This table covers 19 crystals that contain tin. Its columns give the formation energy and mean nearest-neighbour distance, computed with r2SCAN using GPAW 26.7.0. The mean atomic mass needs no calculation of this kind. You can read it off the formula.

```
crystal            structure  mean atomic mass (u)  formation energy (eV/atom)  mean nearest-neighbour distance (Å)
Ru4Si3Sn                  R3                 75.91                      -0.408                                2.441
CsSnBr3     cubic perovskite                 98.27                      -1.480                                3.162
Ge4Sn3C                  R3m                 82.33                       0.363                                2.324
CdCu2SnSe4               I-4                 84.26                      -0.448                                2.469
Mg2ZrSnO6              Fm-3m                 35.45                      -2.238                                2.165
KSnBi                 P6_3mc                122.26                      -0.348                                3.207
Zn2GeSnP4                I-4                 55.75                      -0.286                                2.372
GeSnSb2Te5                Cm                119.21                      -0.093                                2.872
Nb6SnPb                 Pm-3                110.42                      -0.114                                2.706
Si4Ge5Sn                 I-4                 59.42                       0.037                                2.428
SnPb2S3               I4/mmm                104.88                      -0.588                                2.919
MgSnP2                   R3m                 51.24                      -0.345                                2.484
Si3Sn5                    Cm                 84.73                       0.151                                2.630
Hf2GeSnO8                 P2                 56.36                      -2.713                                1.953
SrCaPd8Sn4              I422                103.85                      -0.675                                2.767
GeSnO4                  Cmmm                 42.56                      -1.805                                1.923
HfSn3S8                 R-3m                 65.92                      -0.804                                2.570
GeSnTe2                   Cm                111.63                      -0.136                                2.875
Ge11Sn5                   Pm                 87.03                       0.081                                2.520
```

Now compare the mean nearest-neighbour distance with the mean atomic mass. Crystals whose mean nearest-neighbour distance is larger mostly have a higher mean atomic mass too. This is a tendency, not a strict rule. Compare MgSnP2 with Ge4Sn3C. The mean nearest-neighbour distance is 2.484 Å for MgSnP2 and 2.324 Å for Ge4Sn3C. The mean atomic mass is 51.24 u for MgSnP2 and 82.33 u for Ge4Sn3C. So here the trend breaks, since the mean atomic mass of MgSnP2 is lower. In the table, KSnBi has the largest mean nearest-neighbour distance. That value is 3.207 Å. At the other end sits GeSnO4, with 1.923 Å.